Using LDA in GPAW 26.7.0, we computed the longitudinal speed of sound and Debye temperature of 18 crystals of two elements. The table summarizes what came out.

| crystal | longitudinal speed of sound (km/s) | elastic Debye temperature (K) |
|---|---|---|
| Ag3Sn (Cu3Au type) | 3.828 | 212.3 |
| CdTe (zinc blende) | 3.341 | 168.6 |
| Pd3Ru (Cu3Au type) | 5.620 | 399.2 |
| AlN (zinc blende) | 10.684 | 928.7 |
| SiGe (wurtzite) | 6.400 | 457.1 |
| Hg2Ir (P4/mmm) | 3.686 | 228.9 |
| NbAs (I4_1md) | 6.191 | 446.8 |
| Si5Sn3 (P-4m2) | 5.526 | 363.3 |
| CuAu3 (Cu3Au type) | 3.734 | 201.9 |
| LaS (rock salt) | 5.120 | 315.8 |
| Be2Ge (antifluorite) | 6.631 | 533.3 |
| Mg3Ni (Cu3Au type) | 5.802 | 416.4 |
| CeO2 (fluorite) | 6.599 | 488.1 |
| GaN (rock salt) | 8.297 | 775.3 |
| NbGe (rock salt) | 5.541 | 358.4 |
| ScB2 (P6/mmm) | 11.339 | 1141.0 |
| TaRh3 (Cu3Au type) | 6.125 | 480.2 |
| VC (rock salt) | 10.348 | 995.0 |

Of the crystals listed, ScB2 has the highest longitudinal speed of sound (11.339 km/s) and CdTe has the lowest longitudinal speed of sound (3.341 km/s). Sorting by Debye temperature and by longitudinal speed of sound gives broadly similar orders, since crystals with a higher Debye temperature tend to have a higher longitudinal speed of sound. Hg2Ir and Ag3Sn go against this tendency. The Debye temperature of Hg2Ir (228.9 K) is higher than that of Ag3Sn (212.3 K), yet its longitudinal speed of sound (3.686 km/s) is lower than the longitudinal speed of sound of Ag3Sn (3.828 km/s).